# A table of defect formation energy and outward shift of the neighbours for point defects in crystals that contain silicon

The table below lists the defect formation energy and outward shift of the neighbours of 16 point defects in crystals that contain silicon, all calculated with PBEsol in VASP.

```
crystal     crystal structure                                                                                       defect  defect formation energy (eV)  mean outward shift of neighbours (Å)
HfSiSn2O8                Cmm2                                                    O vacancy (site 4 of 4), cell of 23 atoms                           4.3                                  0.30
Pt4SiGe                  C2/m                                                          Pt-on-Si antisite, cell of 24 atoms                           3.7                                  0.12
CoNi2Si6                 Immm                                                          Si-on-Ni antisite, cell of 36 atoms                           3.5                                  0.10
Si5GeN8                   I-4                                            Ge-on-Si antisite (site 1 of 2), cell of 28 atoms                           2.4                                  0.09
Zn3SiGe2N6               C2/m                                                   Zn vacancy (site 1 of 2), cell of 35 atoms                           2.1                                  0.07
SrSi2                  P4_132                                                                 Sr vacancy, cell of 23 atoms                           2.8                                  0.06
GeSiC2                   P3m1  C vacancy (next to 1 Ge and 3 Si), −1% biaxial strain in the (0001) plane, cell of 31 atoms                           3.5                                  0.04
SiGe5                      Cm               Ge-on-Si antisite, +1.5% biaxial strain in the (11-20) plane, cell of 24 atoms                           0.1                                  0.04
Ti2NiPdSi4                 Pm                      Pd-on-Si antisite (next to 2 Ni, 1 Pd, 3 Si and 4 Ti), cell of 32 atoms                           0.3                                  0.03
SiSnC2                   P3m1                                                   Sn vacancy (site 2 of 3), cell of 35 atoms                           5.9                                 −0.05
Nb2MoSi6                 C222                                                                 Mo vacancy, cell of 35 atoms                           3.6                                 −0.06
Co3NiSi8                 Pmmm                                                   Co vacancy (site 1 of 2), cell of 23 atoms                           2.7                                 −0.07
WSiC2                    P3m1   Si-on-W antisite (site 2 of 2), −0.5% biaxial strain in the (0001) plane, cell of 32 atoms                          −0.5                                 −0.14
Mg2SiSnN4                 I-4                                            Si-on-Mg antisite (site 1 of 2), cell of 32 atoms                           3.9                                 −0.20
SiO2                    I-42d                                                                  O vacancy, cell of 23 atoms                           5.2                                 −0.32
Si3C                     R-3m                                                  Si vacancy (next to 4 Si), cell of 31 atoms                          −1.2                                 −0.42
```

Knowing the outward shift of the neighbours of a crystal here tells you little about its defect formation energy. If we split the table, the 4 crystals that contain carbon come to a mean outward shift of the neighbours of −0.14 Å, against 0.01 Å for all others. These are neutral defects. The energies listed are for atoms exchanged with the pure elements.